# Table of formation energy, mean nearest-neighbour distance, density and maximum atomic spin moment for crystals that contain oxygen

This table gives the formation energy, mean nearest-neighbour distance, density and maximum atomic spin moment of 7 crystals that contain oxygen. The values come from PBEsol calculations run in VASP.

| crystal | structure | formation energy (eV/atom) | mean nearest-neighbour distance (Å) | density (g/cm³) | max. spin moment of an atom (μB) |
|---|---|---|---|---|---|
| Ca2NbFeO6 | P4/mmm | -2.5787 | 2.0405 | 4.7 | 2.290 |
| ZrCuO3 | R-3 | -2.1412 | 2.0409 | 5.9 | 0.537 |
| Ba2CoWO6 | Fm-3m | -2.4194 | 2.1307 | 7.9 | 2.587 |
| AmRbO2F2 | R-3m | -2.8294 | 2.2110 | 6.5 | 4.316 |
| NaSc2FeO6 | R-3 | -2.3905 | 1.9372 | 3.8 | 2.296 |
| SrEuTi2O6 | Fm-3m | -3.2938 | 2.1044 | 6.1 | 6.468 |
| VSO | Cmmm | -1.5713 | 2.0472 | 4.3 | 1.195 |

As a rule, a higher density comes with a larger mean nearest-neighbour distance. The trend is clear but not strict. Against the trend, the mean nearest-neighbour distance of Ca2NbFeO6 is smaller than that of VSO, at 2.0405 Å against 2.0472 Å. This holds although the density of Ca2NbFeO6 is higher, at 4.7 g/cm³ against 4.3 g/cm³. Ba2CoWO6 has the highest density, with 7.9 g/cm³. NaSc2FeO6 has the lowest, with 3.8 g/cm³.